# Crystals of space group P-43m: elastic constant C12 and density

This entry recorded the elastic constant C12 and density of 7 crystals of space group P-43m. All values were calculated at the PBEsol level with GPAW.

```
crystal   C12 (GPa)  density (g/cm³)
Sr4GeBr4      19.19            3.445
Ca4GeBr4      19.81            2.949
ZnCd3Se4      48.71            5.632
Ge7Sn         43.26            5.346
Ba4GeBr4      18.64            3.790
Au4SO         96.97           11.238
Zn3CdO4      123.73            6.067
```

The table showed a tendency for crystals of higher density to have a higher elastic constant C12. The tendency did not hold for Ba4GeBr4 and Ca4GeBr4. With a higher density (3.790 g/cm³ against 2.949 g/cm³), Ba4GeBr4 nevertheless had the lower elastic constant C12 of the two (18.64 GPa against 19.81 GPa). No crystal in the table exceeded Au4SO in density, which came to 11.238 g/cm³, and none fell below Ca4GeBr4, at 2.949 g/cm³. The 4 crystals that contain germanium had a mean density of 3.882 g/cm³, the others a mean of 7.646 g/cm³. The density increased at every step along Ca4GeBr4 2.949 g/cm³, Sr4GeBr4 3.445 g/cm³, Ba4GeBr4 3.790 g/cm³, in which only one element changed, moving down its group.